**Volume per atom, density and net spin moment per atom for a set of crystals that contain zirconium**

Below are the volume per atom, density and net spin moment per atom for 6 crystals that contain zirconium, calculated with PBEsol as implemented in VASP 6.6.1. Unlike the other columns, the mean atomic mass is simply worked out from the formula.

```json
[
  {"crystal": "ZrCrSb2 (P-3m1)", "volume per atom (Å³)": 21.928, "mean atomic mass (u)": 96.7, "density (g/cm³)": 7.3, "net moment per atom (μB)": 0.7},
  {"crystal": "ZrRuSnPbO6 (Imm2)", "volume per atom (Å³)": 13.181, "mean atomic mass (u)": 61.4, "density (g/cm³)": 7.7, "net moment per atom (μB)": 0.2},
  {"crystal": "CaZrMn2Co2 (Imm2)", "volume per atom (Å³)": 14.326, "mean atomic mass (u)": 59.8, "density (g/cm³)": 6.9, "net moment per atom (μB)": 0.8},
  {"crystal": "BaSrZrRuO6 (F-43m)", "volume per atom (Å³)": 13.266, "mean atomic mass (u)": 51.3, "density (g/cm³)": 6.4, "net moment per atom (μB)": 0.2},
  {"crystal": "Zr3V3C4 (P3m1)", "volume per atom (Å³)": 12.896, "mean atomic mass (u)": 47.5, "density (g/cm³)": 6.1, "net moment per atom (μB)": 0.2},
  {"crystal": "ZrTiNb2O8 (Pmm2)", "volume per atom (Å³)": 10.374, "mean atomic mass (u)": 37.7, "density (g/cm³)": 6.0, "net moment per atom (μB)": 0.0}
]
```

ZrCrSb2 has the largest volume per atom in the table at 21.928 Å³, while ZrTiNb2O8 has the smallest at 10.374 Å³. There is a general tendency for the volume per atom to be larger where the net spin moment per atom is larger, with some exceptions. One pair that goes against the trend is CaZrMn2Co2 and ZrCrSb2. The net spin moment per atom is 0.8 μB for CaZrMn2Co2 and 0.7 μB for ZrCrSb2, while the volume per atom is 14.326 Å³ and 21.928 Å³, so the volume per atom of CaZrMn2Co2 is smaller despite its larger net spin moment per atom. The mean volume per atom is 12.274 Å³ over the 3 crystals that contain oxygen and 16.383 Å³ over the others.